Calculated substitution energy and gap between filled and empty levels of selenium-doped crystals that contain sulfur

The table below gives the substitution energy and gap between filled and empty levels of 8 selenium-doped crystals that contain sulfur. I calculated all values with r2SCAN+D3(BJ) in GPAW 26.7.0.

| crystal | crystal structure | defect | substitution energy (eV) | gap between filled and empty levels (eV) |
|---|---|---|---|---|
| SbSI | Pnma | Se-doped, cell of 24 atoms | 1.655 | 0.2 |
| WMo3S8 | Pmm2 | Se-doped, cell of 24 atoms | 0.482 | 1.0 |
| WMoTeS3 | P3m1 | Se-doped, cell of 24 atoms | 0.520 | 0.6 |
| GeS2 | P4_2/nmc | Se-doped, cell of 24 atoms | 2.739 | 1.3 |
| GaS | P6_3/mmc | Se-doped, cell of 32 atoms | 0.345 | 1.9 |
| BiSI | Pnma | Se-doped, cell of 24 atoms | 1.815 | 0.5 |
| Mo2TeS3 | P3m1 | Se-doped, cell of 24 atoms | -0.988 | 0.4 |
| ZrHfS4 | P-3m1 | Se-doped, cell of 24 atoms | 0.517 | 1.2 |

The gap between filled and empty levels is largest for Se-doped GaS and smallest for Se-doped SbSI, with values of 1.9 eV and 0.2 eV. Across this set, the gap between filled and empty levels gives no reliable indication of the substitution energy. I treat the defects as neutral and give their energies for exchange of atoms with the pure elements.